The table below covers 17 crystals of two elements. For each one it gives the mean nearest-neighbour distance and Debye temperature as I computed them with r2SCAN in VASP 6.6.1.

```
crystal,structure,mean nearest-neighbour distance (Å),elastic Debye temperature (K)
SiTe2,I-42d,2.53,161.38
SnBi,rock salt,3.16,181.16
Ga2Pd,antifluorite,2.56,188.98
Nb3Ag,Fm-3m,2.85,251.83
Mg2Pd,antifluorite,2.71,272.66
TaW,Fd-3m,2.80,272.78
LuPd3,Cu3Au type,2.87,288.24
InCu3,Cu3Au type,2.70,293.43
SiSn,I2_12_12_1,2.50,333.83
YNi3,Cu3Au type,2.71,369.93
Rh2As,antifluorite,2.47,371.78
Si5Sn3,P-43m,2.47,381.11
AlMo3,Fm-3m,2.71,382.70
Fe3Ni,Fm-3m,2.47,489.44
SnO2,rutile,2.06,548.48
Si7Ge,I-42m,2.36,599.93
EuB6,Pm-3m,1.87,726.25
```

I get the highest Debye temperature for EuB6, 726.25 K, and the lowest Debye temperature for SiTe2, 161.38 K. Crystals with a larger mean nearest-neighbour distance mostly have a lower Debye temperature, though not in every case. One case that doesn't fit is LuPd3 compared with SiTe2. The mean nearest-neighbour distance of LuPd3 is 2.87 Å and that of SiTe2 is 2.53 Å, but the Debye temperature of LuPd3 (288.24 K) is higher than the 161.38 K of SiTe2.